A table of band gap, volume per atom and formation energy for crystals of space group P6_3mc that contain oxygen

Here we summarize PBE calculations in the unnamed plane-wave code of the band gap, volume per atom and formation energy for 9 crystals of space group P6_3mc that contain oxygen.

| crystal | band gap (eV) | volume per atom (Å³) | formation energy (eV/atom) |
|---|---|---|---|
| Li6MgO4 | 4.3 | 9.319 | -1.8570 |
| MgCu6O4 | 0.0 | 11.603 | -0.4125 |
| MgZn2O3 | 1.3 | 12.283 | -1.8224 |
| Na6MgO4 | 2.1 | 13.708 | -1.4578 |
| MgAg6O4 | 0.0 | 14.546 | -0.3437 |
| La4NiS6O | 0.7 | 21.951 | -2.0514 |
| La4MnS6O | 1.2 | 22.444 | -2.1296 |
| La4MgS6O | 2.7 | 22.522 | -2.2681 |
| La4CdS6O | 2.3 | 22.846 | -2.1220 |

In general, crystals with a higher formation energy have a smaller volume per atom, although the relation is only approximate. One exception is MgAg6O4, with a formation energy of -0.3437 eV/atom and a volume per atom of 14.546 Å³, compared with Li6MgO4, with a formation energy of -1.8570 eV/atom and a volume per atom of 9.319 Å³. Its formation energy is higher, but its volume per atom is larger. The formation energy is highest for MgAg6O4, with -0.3437 eV/atom, and lowest for La4MgS6O, with -2.2681 eV/atom. Taking only the 4 crystals that contain lanthanum, the mean formation energy is -2.1428 eV/atom. The remaining crystals average -1.1787 eV/atom.

Band gaps from PBE are usually on the small side compared with measured values.